Using PBEsol in the unnamed code, we calculated the outward shift of the neighbours and density of states near the Fermi level of 9 point defects in crystals that contain vanadium, and the results are listed below.

\begin{tabular}{lrrrr}
\hline
crystal & crystal structure & defect & mean outward shift of neighbours (Å) & DOS within 0.4 eV of the Fermi level (states/eV per atom) \\
\hline
Nb4VSe8 & P6\_3/mmc & Se vacancy (3-fold site), cell of 25 atoms & -0.04 & 0.5 \\
Ta3Nb4VN8 & Cm & V-on-Nb antisite (site 4 of 4), cell of 32 atoms & -0.04 & 0.1 \\
Ta3V & P2/m & V-on-Ta antisite (14-fold site), −0.8\% biaxial strain in the (001) plane, cell of 32 atoms & -0.03 & 1.4 \\
VMoB4 & Pmmm & V-on-Mo antisite, cell of 24 atoms & -0.03 & 0.4 \\
VIr3 & I4/mmm & Ir vacancy (site 1 of 2), cell of 31 atoms & -0.03 & 0.9 \\
VW4Si7Ge3 & Cm & Si vacancy (site 3 of 7), cell of 29 atoms & -0.02 & 0.4 \\
Nb2VSi6 & C222 & V-on-Si antisite (next to 2 Nb, 5 Si and 3 V), cell of 36 atoms & -0.01 & 0.4 \\
Ti3VSi2C2 & P3m1 & C vacancy (next to 6 Ti), cell of 31 atoms & 0.05 & 0.5 \\
VMnO4 & Cmmm & Mn vacancy, cell of 23 atoms & 0.15 & 0.2 \\
\hline
\end{tabular}

For these crystals, density of states near the Fermi level and outward shift of the neighbours do not follow each other in any clear way.